## Point defects in crystals that contain hafnium: substitution energy and maximum gap near the Fermi level

This table summarizes calculated values of substitution energy and maximum gap near the Fermi level for 14 point defects in crystals that contain hafnium. Each value comes from PBEsol, as implemented in SIESTA 5.4.2.

| crystal | crystal structure | defect | substitution energy (eV) | max. gap near the Fermi level (eV) |
|---|---|---|---|---|
| Hf2SN2 | P6_3/mmc | As-doped, cell of 30 atoms | 2.934 | 0.62 |
| ZrHfS4 | P2_1/m | Sb-doped, cell of 24 atoms | 5.081 | 0.69 |
| HfGe2N4 | Cc | C-doped, cell of 28 atoms | 2.841 | 0.97 |
| HfTiO4 | P2_1/m | N-doped, cell of 48 atoms | 4.822 | 1.60 |
| HfGeO4 | Cmmm | Ga-doped, −0.8% biaxial strain in the (010) plane, cell of 24 atoms | 0.919 | 2.01 |
| ZrHfGe2O8 | I-4 | Sb-doped, cell of 24 atoms | 2.782 | 2.03 |
| HfO2 | I4_1/amd | Pd-doped, −0.5% biaxial strain in the (001) plane, cell of 30 atoms | 10.973 | 2.17 |
| Hf2SiSnO8 | I-4m2 | Sb-doped, cell of 48 atoms | 2.080 | 2.32 |
| HfSi2SnO8 | I-4m2 | Al-doped, cell of 36 atoms | 2.307 | 2.62 |
| Sr2ZrHfO6 | I4/m | La-doped, cell of 30 atoms | 0.904 | 3.88 |
| Zr2HfSiO8 | I-4 | Ga-doped, cell of 48 atoms | 4.709 | 4.05 |
| Hf2GeO6 | C222 | In-doped, cell of 36 atoms | 3.316 | 4.17 |
| ZrHf3O8 | Pmm2 | Y-doped, cell of 24 atoms | 2.425 | 4.41 |
| ZrHfSi2O8 | I-4m2 | Ge-doped, cell of 48 atoms | 4.037 | 4.56 |

At one end of the range stands Pd-doped HfO2, with a substitution energy of 10.973 eV, and at the other La-doped Sr2ZrHfO6, with 0.904 eV. For these crystals, the maximum gap near the Fermi level and the substitution energy appear to vary independently of one another. All defects are taken to be neutral, with energies given for exchange of atoms with the pure elements.